Band gaps across crystals of space group Fm-3m

The table lists the band gaps of 13 crystals of space group Fm-3m, calculated with LDA in VASP. All calculations use structures relaxed earlier with r2SCAN. The column for mean atomic mass is derived from the formula alone.

```
crystal,mean atomic mass (u),band gap (eV)
Rb2TaBr6,92.4,0.0
Sr2TaAlO6,47.9,3.5
HfTiPb2O6,73.7,2.3
Cs2NaAlF6,43.0,6.8
Cs2TaBr6,102.9,0.0
Rb2TeCl6,56.8,2.4
ZrHfPb2O6,78.0,2.3
Rb2NaAlF6,33.5,6.9
Sr2HfSiO6,47.8,4.2
HfNbPb2O6,78.2,0.0
Ba2SiGeO6,47.1,0.2
K2SeBr6,70.7,1.5
K2TaSbO6,47.7,2.7
```

The band gap averages 5.7 eV over the 3 crystals that contain aluminium and 1.6 eV over all others. The mean atomic mass tends to be lower where the band gap is larger. Compare Rb2TeCl6 and Ba2SiGeO6: the band gap is 2.4 eV against 0.2 eV, the mean atomic mass 56.8 u against 47.1 u, so Rb2TeCl6 combines a larger band gap with a mean atomic mass that is higher.